## Calculated bulk modulus and density of states near the Fermi level of crystals that contain indium

Calculations with PBEsol in GPAW 26.7.0 gave the bulk modulus and density of states near the Fermi level of 12 crystals that contain indium, which are listed in the table. No calculation was needed for the mean atomic mass, which followed from the formula.

| crystal | bulk modulus (GPa) | DOS within 0.2 eV of the Fermi level (states/eV per atom) | mean atomic mass (u) |
|---|---|---|---|
| InPt3 (Cu3Au type) | 227 | 0.741 | 175.01 |
| InNiBi (half-Heusler) | 86 | 0.413 | 127.50 |
| In3Sb (Fm-3m) | 47 | 0.490 | 116.55 |
| GaInSb2 (P4/mmm) | 61 | 0.587 | 107.02 |
| HfInFeCo (F-43m) | 184 | 0.335 | 102.02 |
| LiInSn (half-Heusler) | 40 | 0.061 | 80.16 |
| V2In (I4/mmm) | 147 | 0.732 | 72.23 |
| TiInFeCo (F-43m) | 193 | 0.320 | 69.37 |
| Li2InCd (F-43m) | 43 | 0.251 | 60.28 |
| Li2InAg (F-43m) | 52 | 0.317 | 59.14 |
| InFe3C (Pm-3m) | 225 | 0.907 | 58.87 |
| Na2GaIn (F-43m) | 28 | 0.213 | 57.63 |

Across the table, the bulk modulus ranged from 28 GPa for Na2GaIn to 227 GPa for InPt3. The density of states near the Fermi level mostly rose with the bulk modulus across the table.

An exception appeared between TiInFeCo and GaInSb2. The bulk modulus was 193 GPa for TiInFeCo and 61 GPa for GaInSb2, but the density of states near the Fermi level was 0.320 states/eV per atom and 0.587 states/eV per atom, so the density of states near the Fermi level of TiInFeCo was lower. For the 3 entries that contain iron, the mean bulk modulus came to 201 GPa. For the others it came to 81 GPa.